Using UPET, we computed the distance to the site's neighbours, substitution energy and change in volume per atom of 9 point defects in crystals that contain chlorine at the PET-OMat-S+D3(BJ) level. The results are listed in the table.

| crystal | crystal structure | defect | mean distance to neighbours (Å) | substitution energy (eV) | change in volume (%) |
|---|---|---|---|---|---|
| Bi2BrClO2 | P4mm | Cd-doped, cell of 24 atoms | 2.374 | 1.225 | −0.26 |
| CaCl2 | Pnnm | Br-doped, cell of 24 atoms | 2.860 | 0.596 | 1.02 |
| MgCl2 | P4_2/mnm | Te-doped, −1% biaxial strain in the (001) plane, cell of 24 atoms | 2.725 | 3.933 | 2.17 |
| Ag3Br2Cl | P-3m1 | Mg-doped, cell of 24 atoms | 2.636 | −2.094 | −0.65 |
| CdCl2 | R-3m | Mg-doped, cell of 36 atoms | 2.532 | −2.346 | −0.93 |
| Cs2YAgCl6 | Fm-3m | Se-doped, cell of 30 atoms | 2.642 | 3.123 | 0.86 |
| RbK2Cl3 | I4/mmm | S-doped, cell of 30 atoms | 3.170 | 3.349 | 0.68 |
| KCl | rock salt | S-doped, cell of 32 atoms | 3.090 | 3.297 | 1.25 |
| Na2HCl | R-3m | Se-doped, −0.8% biaxial strain in the (0001) plane, cell of 28 atoms | 2.751 | 3.224 | −0.09 |

The highest substitution energy in the table belongs to Te-doped MgCl2 (3.933 eV) and the lowest substitution energy to Mg-doped CdCl2 (−2.346 eV). The substitution energy and the change in volume per atom are positively correlated: where the substitution energy is higher, the change in volume per atom is usually larger too. This trend is not without exceptions. Se-doped Na2HCl has a higher substitution energy than Br-doped CaCl2 (3.224 eV against 0.596 eV), yet its change in volume per atom is smaller (−0.09 % against 1.02 %).

The defects were treated as neutral, and their energies are referenced to atoms exchanged with the pure elements.